**A table of crystals that contain selenium with density of states near the Fermi level and maximum atomic spin moment**

We ran MS2 in GPAW 26.7.0 on 6 crystals that contain selenium. What came out is the density of states near the Fermi level and maximum atomic spin moment you see in the table. Before these runs, the structures had already been relaxed, using PBE+D3(BJ). One column doesn't come from the calculations: the mean atomic mass. You get that from the formula.

```
crystal	structure	mean atomic mass (u)	DOS within 0.2 eV of the Fermi level (states/eV per atom)	max. spin moment of an atom (μB)
ReTeSe	P-6m2	130.9	0.871	0.35
Re2TeSe2S	P3m1	115.0	0.699	0.40
ReWSe4	P-6m2	114.3	0.566	0.10
ReWTe2Se2	P-6m2	130.5	0.447	0.00
VSe2	CdI2 type	69.6	0.419	1.08
VSn2Se4S2	C2/m	74.3	0.405	1.42
```

Put the maximum atomic spin moment next to the mean atomic mass. Mostly, when one goes up, the other goes down. But look at ReTeSe and ReWSe4. ReTeSe has the larger maximum atomic spin moment, 0.35 μB against 0.10 μB. Yet its mean atomic mass is higher: 130.9 u against 114.3 u. Which crystal has the largest maximum atomic spin moment? That's VSn2Se4S2, at 1.42 μB. The smallest belongs to ReWTe2Se2, at 0.00 μB. There are 3 crystals here that contain tellurium. On average their maximum atomic spin moment is 0.25 μB, against 0.87 μB for the remaining ones.